The following table gives calculated mean nearest-neighbour distance, band gap, basal-plane Drude plasma energy and elastic constant C11 for 11 crystals of three elements. The calculations used PBEsol and were carried out with VASP 6.6.1.

| crystal | mean nearest-neighbour distance (Å) | band gap (eV) | basal-plane Drude plasma energy (eV) | C11 (GPa) |
|---|---|---|---|---|
| NaAlSi (P4/nmm) | 2.745 | 0.0 | 2.4 | 72.1 |
| NiPtGe (P4/nmm) | 2.386 | 0.0 | 3.6 | 258.0 |
| ZrMoSi2 (R-3m) | 2.532 | 0.0 | 4.4 | 218.9 |
| ZrNi2Si2 (I4/mmm) | 2.374 | 0.0 | 4.6 | 277.9 |
| Ti2CuW (P4/mmm) | 2.678 | 0.0 | 4.9 | 241.1 |
| PdPtTe4 (P-3m1) | 2.695 | 0.0 | 5.5 | 142.6 |
| TiTaCu (P4/nmm) | 2.670 | 0.0 | 5.9 | 214.0 |
| WMoC (R3m) | 2.109 | 0.0 | 6.7 | 519.5 |
| TaRhRu2 (P4/mmm) | 2.714 | 0.0 | 7.1 | 434.4 |
| NbIrRu2 (P4/mmm) | 2.728 | 0.0 | 7.3 | 464.2 |
| ZrHfN2 (P4/mmm) | 2.259 | 0.0 | 9.1 | 493.0 |

The elastic constant C11 ranges from 72.1 GPa for NaAlSi to 519.5 GPa for WMoC. The elastic constant C11 and the basal-plane Drude plasma energy broadly increase together: where the elastic constant C11 is higher, the basal-plane Drude plasma energy is usually higher. The tendency does not hold for NiPtGe and PdPtTe4. Although the elastic constant C11 of NiPtGe is higher (258.0 GPa compared with 142.6 GPa), its basal-plane Drude plasma energy, 3.6 eV, is lower than that of PdPtTe4, 5.5 eV.